### Films with (11-20) faces and their work function, maximum atomic spin moment, surface energy and mean nearest-neighbour distance

We ran PBE calculations in VASP on 11 films with (11-20) faces, and what you see in the table are the resulting work function, maximum atomic spin moment, surface energy and mean nearest-neighbour distance.

| crystal | crystal structure | film | work function (eV) | max. spin moment of an atom (μB) | surface energy (J/m²) | mean nearest-neighbour distance (Å) |
|---|---|---|---|---|---|---|
| CoCu(11-20) | WC type | 3.7 Å | 4.471 | 1.9 | 1.91 | 2.35 |
| Co2Pd(11-20) | CdI2 type | 3.9 Å | 4.526 | 2.0 | 1.89 | 2.40 |
| CoNiPd(11-20) | P3m1 | 3.9 Å | 4.561 | 2.0 | 1.83 | 2.40 |
| FePd(11-20) | R-3m | 4.1 Å | 4.497 | 3.0 | 1.67 | 2.53 |
| CrAuS2(11-20) | R-3m | 5.3 Å | 5.091 | 3.0 | 0.68 | 2.31 |
| MnSb(11-20) | NiAs type | 4.1 Å | 4.447 | 3.2 | 0.69 | 2.65 |
| Cr2SbAs(11-20) | P-6m2 | 5.7 Å | 4.530 | 3.3 | 1.12 | 2.55 |
| MnNiTeSe(11-20) | P3m1 | 5.8 Å | 4.930 | 3.5 | 0.18 | 2.44 |
| MnTe(11-20) | NiAs type | 6.3 Å | 4.498 | 4.0 | 0.46 | 2.71 |
| MnFeTe2(11-20) | P-3m1 | 4.1 Å | 4.949 | 4.1 | 0.32 | 2.67 |
| EuGe2(11-20) | P6/mmm | 4.4 Å | 3.846 | 6.6 | 0.68 | 2.80 |

So mean nearest-neighbour distance and maximum atomic spin moment tend to rise together, and a larger mean nearest-neighbour distance generally means a larger maximum atomic spin moment. Not every crystal fits, though. Co2Pd(11-20) has a mean nearest-neighbour distance of 2.40 Å against 2.31 Å for CrAuS2(11-20), but its maximum atomic spin moment, at 2.0 μB, is smaller than the 3.0 μB of CrAuS2(11-20). Take the 3 crystals that contain cobalt. Their mean maximum atomic spin moment is 2.0 μB. For the remaining crystals it's 3.8 μB. The maximum atomic spin moment spans from 1.9 μB for CoCu(11-20) up to 6.6 μB for EuGe2(11-20).